**Bulk modulus, lattice parameter b and Poisson's ratio calculated for crystals of space group P1 that contain sulfur**

For 8 crystals of space group P1 that contain sulfur, the bulk modulus, lattice parameter b and Poisson's ratio were calculated with PET-OMat-S using UPET 0.3.1 and are given below.

| crystal | bulk modulus (GPa) | b (Å) | Poisson's ratio |
|---|---|---|---|
| AlGaIn2Se4S2 | 63 | 6.644 | 0.365 |
| Ag4SiGeS6 | 50 | 6.757 | 0.359 |
| Ba4Sn3PbS8 | 23 | 6.352 | 0.294 |
| CdAg2HgAs2S6 | 27 | 6.695 | 0.287 |
| Li2AlInSeS3 | 39 | 5.769 | 0.287 |
| Li4SiGeS6 | 34 | 6.602 | 0.285 |
| Ba4SnPb3S8 | 28 | 6.349 | 0.277 |
| Li6Sb2Se3S3 | 20 | 7.317 | 0.172 |

No clear link between the bulk modulus and the lattice parameter b is apparent in these data. The largest lattice parameter b belongs to Li6Sb2Se3S3 (7.317 Å). The smallest belongs to Li2AlInSeS3 (5.769 Å).